# Table of density and mean nearest-neighbour distance for crystals that contain selenium

The following values of density and mean nearest-neighbour distance for 16 crystals that contain selenium are calculated, not measured. The calculations used r2SCAN as implemented in the unnamed code.

| crystal | structure | density (g/cm³) | mean nearest-neighbour distance (Å) |
|---|---|---|---|
| BaHgSe2 | R-3m | 4.7 | 2.64 |
| Ge3SeS2 | P-3m1 | 4.9 | 2.72 |
| Li2YSbTe2Se2 | P2/m | 5.0 | 2.89 |
| Zn2InAgSe4 | Cm | 5.5 | 2.48 |
| AlWSe2S2 | Cmmm | 5.8 | 2.40 |
| Ni3SeO6 | R3 | 6.0 | 1.88 |
| BaPdSe3 | P6_3/mmc | 6.1 | 2.72 |
| Sn2TeSe | P4/mmm | 6.2 | 3.10 |
| Cd4Hg2Se5S | Cm | 6.2 | 2.63 |
| Pb6Te3SeS2 | P31m | 6.2 | 2.93 |
| RbYb2TlSe2S2 | R3m | 6.5 | 2.90 |
| Zn2Hg2TeSe3 | Pm | 6.8 | 2.56 |
| TlCu2Se2 | I4/mmm | 7.6 | 2.64 |
| PdSe | P4_2/m | 7.7 | 2.45 |
| CdPb2TeSe2 | Immm | 7.8 | 3.00 |
| HgSe | zinc blende | 7.9 | 2.68 |

- The density is highest for HgSe, at 7.9 g/cm³, and lowest for BaHgSe2, at 4.7 g/cm³.
- The density and the mean nearest-neighbour distance do not appear to be related in any consistent way here.
- Although the density is nearly equal for Ni3SeO6 and BaPdSe3 (6.0 g/cm³ against 6.1 g/cm³), their mean nearest-neighbour distance differs markedly: 1.88 Å against 2.72 Å.